## Shear modulus and longitudinal speed of sound of crystals of space group C2/m

In the table, 15 crystals of space group C2/m are given with their shear modulus and longitudinal speed of sound, which were obtained from PET-OMat-S calculations in UPET.

| crystal | shear modulus (GPa) | longitudinal speed of sound (km/s) |
|---|---|---|
| Au2As2P | 21.5 | 3.286 |
| MnSb4 | 30.6 | 3.394 |
| NaLiGa8 | 13.7 | 3.443 |
| Ni3Sb4 | 28.5 | 3.930 |
| FeCo6Pt7 | 97.3 | 4.140 |
| MnCoSb6 | 45.1 | 4.151 |
| Ag3Mo5 | 32.3 | 4.657 |
| MnCo3 | 105.5 | 5.562 |
| RuOs3P8 | 129.9 | 6.619 |
| HfTiN2 | 143.2 | 6.716 |
| HfV3O8 | 107.8 | 7.884 |
| NbMo5N6 | 205.0 | 8.265 |
| YSc8AlGa2N12 | 131.2 | 8.724 |
| Sc4AlGaN6 | 128.7 | 8.987 |
| FeMoB8 | 199.5 | 10.261 |

For NbMo5N6, a shear modulus of 205.0 GPa is calculated, which is the highest in the table. The lowest shear modulus is that of NaLiGa8, 13.7 GPa. Crystals with a higher shear modulus tend to have a higher longitudinal speed of sound as well. HfTiN2 and Sc4AlGaN6 go against this. Although the shear modulus of HfTiN2 (143.2 GPa) is higher than that of Sc4AlGaN6 (128.7 GPa), a lower longitudinal speed of sound is obtained for HfTiN2: 6.716 km/s against 8.987 km/s.